**Computed elastic constant C11, elastic constant C12, longitudinal speed of sound and mean nearest-neighbour distance for crystals that contain zinc**

For 11 crystals that contain zinc I have computed the elastic constant C11, elastic constant C12, longitudinal speed of sound and mean nearest-neighbour distance with PET-OMAD-S+D3(BJ), using UPET 0.3.1. The results are collected in the table below.

\begin{tabular}{lrrrr}
\hline
crystal & C11 (GPa) & C12 (GPa) & longitudinal speed of sound (km/s) & mean nearest-neighbour distance (Å) \\
\hline
Mg2ZnCdTe4 (P3m1) & 61 & 36.5 & 3.48 & 2.696 \\
ZnCdTe2 (P3m1) & 71 & 40.0 & 3.47 & 2.649 \\
ZnCdSe2 (P3m1) & 83 & 48.1 & 3.85 & 2.466 \\
MgZnSe2 (P6\_3mc) & 83 & 46.5 & 4.30 & 2.447 \\
Zn2Cd4Se3S3 (P3m1) & 85 & 51.7 & 4.05 & 2.453 \\
Mg2ZnCdS4 (P3m1) & 90 & 54.4 & 5.11 & 2.385 \\
Zn3TeSe2 (P6\_3mc) & 98 & 49.0 & 4.09 & 2.443 \\
Zn3Te2S (P3m1) & 101 & 41.5 & 4.13 & 2.446 \\
Zn7Se3S4 (R3m) & 125 & 53.4 & 4.87 & 2.325 \\
ZnGeN2 (R-3m) & 478 & 124.9 & 7.09 & 2.063 \\
ZnSiN2 (R-3m) & 545 & 146.1 & 8.34 & 1.971 \\
\hline
\end{tabular}

There is a tendency, though not a strict one, for the mean nearest-neighbour distance to decrease as the elastic constant C12 increases. Consider ZnCdSe2 and Zn3Te2S. The elastic constant C12 is 48.1 GPa for ZnCdSe2 and 41.5 GPa for Zn3Te2S, so ZnCdSe2 has the higher elastic constant C12. Its mean nearest-neighbour distance, however, is larger: 2.466 Å, as against 2.446 Å. Averaged over the 4 crystals that contain tellurium, the elastic constant C12 is 41.8 GPa. For the remaining crystals the mean is 75.0 GPa. The highest elastic constant C12 in the table belongs to ZnSiN2 and the lowest to Mg2ZnCdTe4.